## Crystals that contain chromium compared by Fermi velocity and density of states near the Fermi level

Here we compare 10 crystals that contain chromium by their Fermi velocity and density of states near the Fermi level. The values are not measured but calculated, with LDA in VASP 6.6.1. The geometries were not relaxed with the method used here but beforehand with PBE. The mean atomic mass follows from the formula of each crystal and is not among the calculated results.

```
crystal  structure  mean atomic mass (u)  mean Fermi velocity (×10⁵ m/s)  DOS within 0.2 eV of the Fermi level (states/eV per atom)
TiCrC         P3m1                 37.29                           1.531                                                      1.038
CrSi      P6_3/mmc                 40.04                           1.866                                                      1.012
Cr2Al       I4/mmm                 43.66                           2.585                                                      0.896
MnCrTe2        R3m                 90.53                           2.380                                                      0.874
LiCrRu2    Heusler                 65.27                           3.427                                                      0.830
VCrN2       P4/mmm                 32.74                           3.200                                                      0.788
VCrH            Cm                 34.65                           2.744                                                      0.634
TiCrN2      P4/mmm                 31.97                           3.967                                                      0.541
HfCrN2       P-3m1                 64.62                           2.907                                                      0.423
HfCrN2      P4/mmm                 64.62                           5.546                                                      0.369
```

There is a tendency for Fermi velocity and density of states near the Fermi level to run in opposite directions: a higher Fermi velocity generally comes with a lower density of states near the Fermi level. Not every pair fits, however. For LiCrRu2 and VCrH the Fermi velocity is 3.427 ×10⁵ m/s and 2.744 ×10⁵ m/s, and the density of states near the Fermi level is 0.830 states/eV per atom and 0.634 states/eV per atom, so the higher Fermi velocity here goes with the higher density of states near the Fermi level. Dividing the table into the 4 crystals that contain nitrogen and those that do not gives mean density of states near the Fermi level values of 0.530 states/eV per atom and 0.881 states/eV per atom respectively. No crystal in the table exceeds TiCrC in density of states near the Fermi level, which reaches 1.038 states/eV per atom there, and none falls below HfCrN2 (P4/mmm), at 0.369 states/eV per atom.